A table of energy above the bulk and minimum direct gap for sheets that contain phosphorus

In this example we computed the energy above the bulk and minimum direct gap of 8 sheets that contain phosphorus. Every calculation used rev-vdW-DF2 and was run in VASP 6.6.1.

```
crystal                form  energy above the bulk (J/m²)  minimum direct gap (eV)
AsPO4              2 layers                          0.93                      4.0
SnPS3              3 layers                          0.26                      1.7
CdSnP2S6           3 layers                          0.27                      1.6
YbGePI         single layer                          0.38                      1.2
Ti2Tl2AsPSe10  single layer                          0.29                      1.0
PbPTe3             2 layers                          0.27                      0.9
AgBiPCl        single layer                          0.81                      0.9
B3P2N              2 layers                          0.40                      0.4
```

Of all the crystals, AsPO4 had the highest energy above the bulk (0.93 J/m²), while SnPS3 had the lowest (0.26 J/m²). Sorting the crystals by minimum direct gap did not put the energy above the bulk in any clear order.